Formation energies of crystals of space group Cm

With PBE+D3(BJ) in VASP 6.6.1, the formation energies were calculated for 20 crystals of space group Cm. The results are listed in the table. The mean atomic mass was not calculated here. It is given by the chemical formula alone.

```
crystal        mean atomic mass (u)  formation energy (eV/atom)
Nb4Te3S5                      76.23                     -0.9029
In6Te4SeS                    109.20                     -0.3372
Re2W3Se5S5                    98.61                     -0.5557
NbSeS                         67.98                     -1.0050
TiNbSnS6                      50.20                     -0.9792
In3Sb3SeS8                    69.68                     -0.4890
ScNb2InSe4S4                  65.81                     -0.9250
W3MoS4O4                      69.98                     -1.3831
WMoS4                         68.01                     -0.9795
Sc2BiSbTe2Se4                 99.17                     -0.9386
Ti2SeS3                       45.15                     -1.2005
Ta2W2Se3S5                    93.90                     -0.9065
ZrTaSnS6                      64.80                     -1.0705
Sb4TeSe4O                     94.65                     -0.3299
TaNbWSe6                     103.50                     -0.7454
BiSbBr                       136.88                     -0.3277
In4Se3S                       91.03                     -0.5014
Sb4Te2Se3S                   101.12                     -0.2125
Ta3TeS5                       92.31                     -1.0056
TiPtTeSe3                    101.24                     -0.6420
```

Of all entries, the formation energy of Sb4Te2Se3S is highest (-0.2125 eV/atom). That of W3MoS4O4 is lowest (-1.3831 eV/atom). In most cases, a higher mean atomic mass goes with a higher formation energy. Exceptions may occur. One exception is Sc2BiSbTe2Se4 compared with In3Sb3SeS8: Sc2BiSbTe2Se4 has the higher mean atomic mass of the two (99.17 u against 69.68 u), yet its formation energy is lower (-0.9386 eV/atom against -0.4890 eV/atom). Of these crystals, 5 contain antimony. Their mean formation energy is -0.4595 eV/atom. For the others, it is -0.8760 eV/atom.